### Crystals that contain gold compared by volume per atom and Poisson's ratio

We take 8 crystals that contain gold and compare their volume per atom and Poisson's ratio, calculated with PET-OMat-S using UPET.

| crystal | volume per atom (Å³) | Poisson's ratio |
|---|---|---|
| Na4Au2SbAs (Amm2) | 24.97 | 0.3082 |
| Fe3Au (Cu3Au type) | 13.40 | 0.3615 |
| RbGa6Au4 (P-6m2) | 20.41 | 0.3370 |
| Cs2LuAuI6 (P4/mmm) | 46.89 | 0.3548 |
| NiAu7 (Fm-3m) | 17.09 | 0.4498 |
| ScAuP (P-62m) | 17.42 | 0.4019 |
| Sr2Au3PdGe4 (I2_12_12_1) | 21.71 | 0.3504 |
| MnAuSi (half-Heusler) | 18.08 | 0.3874 |

The Poisson's ratio spans from Na4Au2SbAs, at 0.3082, to NiAu7, at 0.4498. As the Poisson's ratio goes up, the volume per atom mostly goes down. Cs2LuAuI6 breaks this: its Poisson's ratio is higher than that of RbGa6Au4, 0.3548 against 0.3370, yet its volume per atom is larger, 46.89 Å³ against 20.41 Å³. Cs2LuAuI6 and Sr2Au3PdGe4 match in Poisson's ratio, 0.3548 to 0.3504, yet differ clearly in volume per atom, 46.89 Å³ to 21.71 Å³.

These results do not settle whether every crystal here can be made. Some of them are only known on paper.